### Computed mean nearest-neighbour distance and surface energy across films that contain tin

For each of 7 films that contain tin, the table gives the mean nearest-neighbour distance and surface energy as calculated with PET-OMAD-S in UPET.

| crystal | crystal structure | film | mean nearest-neighbour distance (Å) | surface energy (J/m²) |
|---|---|---|---|---|
| MgSnSeS(11-20) | R3m | 5.9 Å | 2.56 | 0.45 |
| CuSnP2(110) | I-42d | 7.9 Å | 2.28 | 0.80 |
| AuSn(11-20) | NiAs type | 6.5 Å | 2.78 | 0.77 |
| Na2CdSnTe4(100) | I-42m | 4.1 Å | 2.93 | 0.17 |
| SnPbTe2(110) | P4/mmm | 13.0 Å | 3.01 | 0.19 |
| AgAu2Sn(001) | Cmcm | 7.4 Å | 2.86 | 0.61 |
| ZnSnP2(110) | I-42d | 8.0 Å | 2.37 | 0.80 |

The mean nearest-neighbour distance of SnPbTe2(110) is the largest in the table, at 3.01 Å, and that of CuSnP2(110) the smallest, at 2.28 Å. On the whole, the surface energy falls as the mean nearest-neighbour distance rises. AuSn(11-20) and MgSnSeS(11-20) run against this: AuSn(11-20) has the larger mean nearest-neighbour distance (2.78 Å against 2.56 Å), yet its surface energy is higher, 0.77 J/m² against 0.45 J/m².